The values of maximum atomic spin moments below were calculated, not measured. They cover 11 crystals that contain cobalt and were obtained with LDA in VASP. The formula of each crystal fixes its mean atomic mass. The calculations play no part in it.

| crystal | structure | mean atomic mass (u) | max. spin moment of an atom (μB) |
|---|---|---|---|
| Al3CoNi2 | P4/mmm | 42.9 | 0.0 |
| BaSr2Co3O6 | C2 | 48.8 | 2.2 |
| BaCoO2 | P3_121 | 57.1 | 2.3 |
| FeCo | R-3m | 57.4 | 0.0 |
| Fe2CoCu | Pmmm | 58.5 | 2.0 |
| Fe5Co6Pt | Pmmm | 69.0 | 2.6 |
| TaCo6Mo | P4/mmm | 78.8 | 0.0 |
| FeCo2Pt | C2/m | 92.2 | 2.3 |
| CoNiPt2Si2 | R-3m | 94.0 | 1.5 |
| CoNi4Pt2Ru | Pmmm | 98.1 | 1.5 |
| Co3Au3Sn2 | R3m | 125.6 | 1.4 |

Between the mean atomic mass and the maximum atomic spin moment, this table shows no clear connection. Consider BaCoO2 and FeCo. Their mean atomic mass is almost equal, at 57.1 u and 57.4 u. Their maximum atomic spin moment is not, at 2.3 μB and 0.0 μB.